## The band gap and elastic constant C13 of crystals of space group P4/nmm that contain sulfur

The table lists the band gap and elastic constant C13 of 8 crystals of space group P4/nmm that contain sulfur. All values were calculated with PBEsol in Quantum ESPRESSO 7.5. One known trend applies. Band gaps from PBEsol are usually smaller than measured ones.

| crystal | band gap (eV) | C13 (GPa) |
|---|---|---|
| HfSiS | 0.000 | 86.11 |
| ZrSiS | 0.000 | 81.66 |
| RbAgS | 0.589 | 21.79 |
| BaAgSF | 1.447 | 47.52 |
| BaCuSF | 1.474 | 54.13 |
| RbLiS | 2.866 | 17.86 |
| NaLiS | 3.090 | 24.15 |
| KLiS | 3.170 | 20.40 |

Look at the elastic constant C13 and the band gap side by side. Where the elastic constant C13 is higher, the band gap is mostly smaller. An exception appears with BaCuSF and RbAgS. Of the two, BaCuSF has the higher elastic constant C13: 54.13 GPa versus 21.79 GPa. Its band gap, however, is larger: 1.474 eV versus 0.589 eV. Down one group, in the series NaLiS 3.090 eV, KLiS 3.170 eV, RbLiS 2.866 eV, the band gap does not follow a single direction. The mean band gap is 3.042 eV for the 3 crystals that contain lithium. It is 0.702 eV for the others.